### Volume per atom, formation energy and minimum optical phonon frequency of crystals that contain antimony

The table below collects the volume per atom, formation energy and minimum optical phonon frequency for 6 crystals that contain antimony, computed with LDA in SIESTA.

| crystal | volume per atom (Å³) | formation energy (eV/atom) | min. optical phonon at Γ (cm⁻¹) |
|---|---|---|---|
| GaAlSb2 (R-3m) | 23.12 | 0.0150 | 79.4 |
| AlBSb2 (R3m) | 23.19 | 0.2953 | 58.5 |
| InAg5SnSb (Pmm2) | 18.92 | 0.0659 | 47.5 |
| BiSbTe2Se (R3m) | 30.42 | -0.2461 | 47.5 |
| GeBiSbTe4 (R3m) | 30.46 | -0.1534 | 44.2 |
| GaInBiSb (R3m) | 32.63 | 0.0033 | 30.5 |

If we look down the minimum optical phonon frequency column, GaAlSb2 has the highest minimum optical phonon frequency, 79.4 cm⁻¹, while GaInBiSb has the lowest minimum optical phonon frequency, 30.5 cm⁻¹. There's a trend here: go to a higher minimum optical phonon frequency and the volume per atom tends to be smaller.

One exception is AlBSb2 against InAg5SnSb: AlBSb2 has the higher minimum optical phonon frequency (58.5 cm⁻¹ against 47.5 cm⁻¹), yet its volume per atom is larger, 23.19 Å³ against 18.92 Å³. Here's one grouping: 3 crystals that contain bismuth, with a mean minimum optical phonon frequency of 40.7 cm⁻¹, and the others, with a mean of 61.8 cm⁻¹. Whether all of these crystals can be made is not something these calculations show, and some are known only on paper.